I computed the change in volume per atom and distance to the site's neighbours for 11 point defects in crystals that contain tungsten with rev-vdW-DF2, using Quantum ESPRESSO 7.5, and collect the results in the following table.

| crystal | crystal structure | defect | change in volume (%) | mean distance to neighbours (Å) |
|---|---|---|---|---|
| TaWTe2Se2 | P3m1 | Bi-doped, cell of 24 atoms | 1.311 | 2.8480 |
| WMoTeSe3 | P3m1 | Bi-doped, cell of 36 atoms | 3.422 | 2.8465 |
| TaWS4 | P-6m2 | I-doped, cell of 24 atoms | 3.828 | 2.8346 |
| NbW3SeS7 | P3m1 | 4.76% Sb | 1.146 | 2.8002 |
| W3MoTe8 | Pm | 12.5% Br | −0.576 | 2.7818 |
| WMo3Te4S4 | P3m1 | Sb-doped, cell of 36 atoms | −0.462 | 2.7717 |
| W4Te5S3 | Pm | 25% Ta | 0.770 | 2.7629 |
| W2TeSe2S | P3m1 | 8.33% Br | 0.267 | 2.6823 |
| WMoTe2Se2 | P-6m2 | Nb-doped, cell of 24 atoms | 0.078 | 2.6031 |
| WMoSeS3 | P3m1 | Nb-doped, cell of 24 atoms | 0.177 | 2.4547 |
| NbWTe2S2 | P-6m2 | 25% P | −1.354 | 2.4542 |

In most cases, the crystal with the larger distance to the site's neighbours also has the larger change in volume per atom. I note an exception in W3MoTe8 with 12.5% Br and W2TeSe2S with 8.33% Br: W3MoTe8 with 12.5% Br has the larger distance to the site's neighbours (2.7818 Å, against 2.6823 Å for W2TeSe2S with 8.33% Br), while its change in volume per atom of −0.576 % is smaller than the 0.267 % of W2TeSe2S with 8.33% Br. The same happens for Bi-doped TaWTe2Se2 and I-doped TaWS4. Of the two, Bi-doped TaWTe2Se2 has the larger distance to the site's neighbours (2.8480 Å, compared with 2.8346 Å for I-doped TaWS4), and still its change in volume per atom, 1.311 %, is smaller than the 3.828 % I get for I-doped TaWS4. Among these crystals, the change in volume per atom of I-doped TaWS4 is largest, at 3.828 %, while that of NbWTe2S2 with 25% P is smallest, at −1.354 %. The distance to the site's neighbours is nearly the same for Bi-doped TaWTe2Se2 and Bi-doped WMoTeSe3 (2.8480 Å and 2.8465 Å), yet their changes in volume per atom differ clearly: 1.311 % and 3.422 %.